The numbers below are calculated, not measured: mean nearest-neighbour distance and density for 19 crystals that contain molybdenum, obtained with CHGNet 0.3.0 in the chgnet package. The mean atomic mass column needs no calculation at all, since the formula fixes it.

| crystal | structure | mean nearest-neighbour distance (Å) | mean atomic mass (u) | density (g/cm³) |
|---|---|---|---|---|
| LiMoP2O8 | P2_1/c | 1.598 | 24.40 | 3.200 |
| V2MoO8 | Cmm2 | 1.757 | 29.62 | 3.603 |
| Cr2MoO9 | Cmmm | 1.834 | 28.66 | 3.408 |
| Nb2MoO8 | Cmm2 | 1.869 | 37.25 | 4.218 |
| W3MoO12 | I4mm | 1.870 | 52.47 | 6.013 |
| MoO3 | ReO3 type | 1.924 | 35.99 | 4.197 |
| Hf2WMoO10 | Cm | 1.926 | 56.91 | 6.664 |
| HfTiMo2O8 | P2/m | 2.028 | 45.52 | 6.313 |
| CrMoN2 | P6_3/mmc | 2.074 | 43.99 | 8.008 |
| MoPH | P-6m2 | 2.121 | 42.64 | 6.279 |
| TiMoN2 | P-6m2 | 2.153 | 42.96 | 7.159 |
| W6MoN7 | P-6m2 | 2.195 | 92.65 | 14.823 |
| MoSO | half-Heusler | 2.410 | 48.00 | 5.548 |
| Mo6SbS8 | R-3 | 2.432 | 63.60 | 5.582 |
| Mo2SbS2 | P2_1/m | 2.458 | 75.56 | 6.517 |
| Al4Ir2Ru2Mo | P3m1 | 2.487 | 87.83 | 8.399 |
| Mo2SiGe3 | Pm | 2.594 | 72.98 | 7.755 |
| Rh3Mo2 | P-3m1 | 2.706 | 100.13 | 11.104 |
| Zn3Mo | P6_3/mmc | 2.711 | 73.02 | 8.315 |

There is a general tendency for the mean atomic mass to be higher when the mean nearest-neighbour distance is larger, but it is a tendency, not a strict rule. For MoPH and W3MoO12, the mean nearest-neighbour distance is 2.121 Å and 1.870 Å, and the mean atomic mass is 42.64 u and 52.47 u. Here the crystal with the larger mean nearest-neighbour distance has the lower mean atomic mass, against the tendency. With a mean nearest-neighbour distance of 2.153 Å for TiMoN2 and 2.195 Å for W6MoN7, the two are close in that respect, yet the mean atomic mass is quite different (42.96 u versus 92.65 u). The largest mean nearest-neighbour distance in the table belongs to Zn3Mo (2.711 Å). The smallest belongs to LiMoP2O8 (1.598 Å).